The data cover 16 films that contain fluorine. Their ionisation energy and minimum direct gap were computed in GPAW 26.7.0 at the HSE06@PBE level. Atomic positions and cells were relaxed beforehand with PBE.

| crystal | crystal structure | film | ionisation energy (eV) | minimum direct gap (eV) |
|---|---|---|---|---|
| KNaY2F8(11-20) | – | 8 Å, Na at the surface | 9.75 | 8.59 |
| CaZnF4(001) | I4_1/a | 11.2 Å | 10.32 | 7.31 |
| LuF3(11-20) | P-3m1 | 3.9 Å | 11.76 | 9.98 |
| BaClF(100) | P4/nmm | 8.9 Å | 7.42 | 6.38 |
| SrClF(100) | P4/nmm | 10.4 Å | 7.61 | 6.42 |
| CaF2(111) | fluorite | 6.4 Å | 9.81 | 8.76 |
| BaSrCl2F2(110) | Imma | 4.3 Å | 8.51 | 6.87 |
| Ca2NF(11-20) | R-3m | 5.3 Å | 3.42 | 1.34 |
| BaZnPF(100) | P4/nmm | 6.3 Å | 4.24 | 1.63 |
| Na3Ag2F5(010) | Immm | 7.3 Å | 6.66 | 3.49 |
| Al4As3F3(010) | Cm | 4.0 Å | 6.38 | 3.28 |
| Mg2Zn2ClF7(100) | – | 13 Å, Cl at the surface | 7.90 | 2.82 |
| Rb2SnF6(10-10) | P-3m1 | 5.4 Å | 9.00 | 7.61 |
| Cs2IF(11-20) | R-3m | 9.6 Å | 5.85 | 4.34 |
| Na2LiF3(10-10) | P-3m1 | 8.2 Å | 8.66 | 7.29 |
| CdF2(111) | fluorite | 15.9 Å | 9.98 | 5.30 |

The ionisation energy ranges from 3.42 eV for Ca2NF(11-20) to 11.76 eV for LuF3(11-20). Crystals with a higher ionisation energy mostly have a larger minimum direct gap as well. This is a tendency, and exceptions occur. CdF2(111) and Na2LiF3(10-10) go against this tendency. CdF2(111) has the higher ionisation energy of the two (9.98 eV against 8.66 eV). Yet its minimum direct gap is smaller (5.30 eV against 7.29 eV). CaF2(111) and CdF2(111) agree closely in ionisation energy, with 9.81 eV and 9.98 eV. They differ clearly in minimum direct gap, with 8.76 eV and 5.30 eV.